Crystals of space group P3m1 that contain carbon compared by formation energy and lattice parameter a

This table holds formation energy and lattice parameter a for 9 crystals of space group P3m1 that contain carbon. The values come from r2SCAN+SOC calculations in the unnamed code. Mean atomic masses are taken from the formula and were not calculated.

```
crystal    mean atomic mass (u)  formation energy (eV/atom)  a (Å)
TiMoC                     51.94                       -0.56  3.004
Ti2Ta2CN                  80.61                       -1.00  3.058
MoSiC2                    37.01                        0.21  3.111
Ta2Nb2CN                  95.62                       -0.81  3.116
NbSi5C6                   25.45                       -0.20  3.117
Ta2GeC                   111.64                        0.14  3.231
Si11C                     26.75                        0.16  3.738
Si2Ge2SnC                 55.36                        0.25  3.800
Ge2Pb3C                  129.81                        0.77  4.234
```

The largest lattice parameter a belongs to Ge2Pb3C, the smallest to TiMoC. Crystals with a larger lattice parameter a mostly have a higher formation energy. Compare NbSi5C6 and MoSiC2: the lattice parameter a is 3.117 Å against 3.111 Å, the formation energy -0.20 eV/atom against 0.21 eV/atom, so NbSi5C6 combines a larger lattice parameter a with a formation energy that is lower. MoSiC2 (3.111 Å) and Ta2Nb2CN (3.116 Å) nearly match in lattice parameter a. In formation energy they differ clearly, 0.21 eV/atom against -0.81 eV/atom.